**Crystals of space group Pmmm that contain germanium, computed maximum zone-centre phonon frequency without LO shift, band gap and minimum optical phonon frequency**

This table covers 16 crystals of space group Pmmm that contain germanium. The columns give maximum zone-centre phonon frequency without LO shift, band gap and minimum optical phonon frequency, calculated with r2SCAN in the unnamed code.

| crystal | max. phonon at Γ, no LO shift (cm⁻¹) | band gap (eV) | min. optical phonon at Γ (cm⁻¹) |
|---|---|---|---|
| Ta2SiGe | 360.22 | 0.00 | −95.03 |
| SiGe2PbO8 | 895.22 | 1.12 | 34.08 |
| ZrHfGe2O8 | 888.81 | 1.83 | 51.03 |
| Hf3GeO8 | 860.40 | 2.23 | 57.75 |
| Ti3VSi2Ge2 | 368.72 | 0.00 | 59.88 |
| TiTaGe2 | 221.15 | 0.00 | 81.93 |
| HfSiGe2O8 | 931.84 | 2.22 | 85.66 |
| GeSn3O8 | 823.96 | 1.59 | 89.92 |
| GeSnO4 | 863.79 | 1.58 | 91.60 |
| Zr2SiGe | 322.64 | 0.00 | 92.27 |
| SiGe2SnO8 | 917.89 | 2.47 | 111.95 |
| Ge3SnO8 | 871.70 | 1.95 | 112.21 |
| TiGe3O8 | 851.72 | 1.83 | 122.82 |
| SiGe3O8 | 895.75 | 3.19 | 148.60 |
| SiGeO4 | 928.88 | 3.95 | 168.83 |
| Si3GeO8 | 945.65 | 4.95 | 203.25 |

The mean band gap is 2.41 eV for the 12 crystals that contain oxygen. It is 0.00 eV for the rest. A larger band gap mostly goes with a higher maximum zone-centre phonon frequency without LO shift. Compare Hf3GeO8 and SiGe2PbO8. For Hf3GeO8, the band gap is 2.23 eV, for SiGe2PbO8 it is 1.12 eV. So the band gap of Hf3GeO8 is larger. But the maximum zone-centre phonon frequency without LO shift of Hf3GeO8, 860.40 cm⁻¹, is lower than that of SiGe2PbO8, 895.22 cm⁻¹.

The table gives the phonon frequencies. Imaginary frequencies are written as negative numbers. Where one occurs, the structure is not stable as given.